### Computed mean nearest-neighbour distance and density for crystals of three elements

For 10 crystals of three elements, I ran PBEsol calculations in VASP and collected the mean nearest-neighbour distance and density in the table below. Unlike the other columns, the mean atomic mass comes from the formula, not from the calculations.

| crystal | mean atomic mass (u) | mean nearest-neighbour distance (Å) | density (g/cm³) |
|---|---|---|---|
| ZrMn4Al8 (I4/mmm) | 40.5 | 2.5344 | 4.9 |
| HfAlPd2 (P4/mmm) | 104.6 | 2.6771 | 11.1 |
| IrRu3Se8 (R-3) | 93.9 | 2.4522 | 9.0 |
| Ti2FeRu (P4/mmm) | 63.2 | 2.5719 | 7.9 |
| LiBeSb (P4/nmm) | 45.9 | 2.6347 | 4.3 |
| KHBr2 (I4/mcm) | 50.0 | 2.1302 | 3.1 |
| SrCaF4 (Imma) | 33.9 | 2.3831 | 3.8 |
| Ag2AuPt3 (P4/mmm) | 166.3 | 2.7716 | 17.5 |
| Rb2Ni3S4 (Fmmm) | 52.8 | 2.4433 | 4.1 |
| Rb2SnF6 (P-3m1) | 44.8 | 2.1955 | 4.4 |

There is a tendency for the density to be higher where the mean nearest-neighbour distance is larger. Compare LiBeSb with IrRu3Se8: at 2.6347 Å against 2.4522 Å, the mean nearest-neighbour distance of LiBeSb is larger, while its density of 4.3 g/cm³ is lower than the 9.0 g/cm³ of IrRu3Se8. The extremes of the mean nearest-neighbour distance are Ag2AuPt3 at 2.7716 Å and KHBr2 at 2.1302 Å.